For 6 crystals of space group Fm-3m that contain tellurium, the maximum zone-centre phonon frequency without LO shift and lattice parameter a were calculated in UPET with PET-OMAD-S, and the table collects the results.

```
crystal,"max. phonon at Γ, no LO shift (cm⁻¹)",a (Å)
Mg2CdWTe6,206.0,10.90
Cs2TeCl6,278.9,10.44
Rb2TeCl6,285.6,10.22
K2TeCl6,291.9,10.09
Ba2ZnTeO6,662.8,8.18
MgPb2TeO6,749.4,8.04
```

Ranking the crystals by maximum zone-centre phonon frequency without LO shift gave the sequence by lattice parameter a turned around, without exception.